I used the unnamed code with HSE06 to calculate the density of states near the Fermi level, lattice parameter a and density for 8 crystals of space group Pm-3n. The table gives the values I obtained.

```
crystal,DOS within 0.2 eV of the Fermi level (states/eV per atom),a (Å),density (g/cm³)
V,0.494,4.735,6.4
Cr3Rh,0.794,4.567,9.0
Mo3Si,0.342,4.859,9.1
Mo3Sn,0.478,5.066,10.4
Re3Si,0.718,4.822,17.4
Re3Sn,0.854,5.025,17.7
Ta3Pt,0.914,5.162,17.8
Re3Ge,0.827,4.879,18.1
```

Crystals with a higher density mostly have a higher density of states near the Fermi level as well, though this is a tendency and not a strict rule. For Mo3Si and V, the relation is reversed. The density of Mo3Si is higher (9.1 g/cm³ against 6.4 g/cm³), but its density of states near the Fermi level is lower (0.342 states/eV per atom against 0.494 states/eV per atom). Of all the crystals in the table, Ta3Pt has the highest density of states near the Fermi level (0.914 states/eV per atom) and Mo3Si the lowest (0.342 states/eV per atom). I found that Cr3Rh and Mo3Si are very close in density, with 9.0 g/cm³ and 9.1 g/cm³, while the density of states near the Fermi level is 0.794 states/eV per atom for the first and 0.342 states/eV per atom for the second. The 3 crystals that contain rhenium have a mean density of states near the Fermi level of 0.800 states/eV per atom, while the others have a mean of 0.604 states/eV per atom.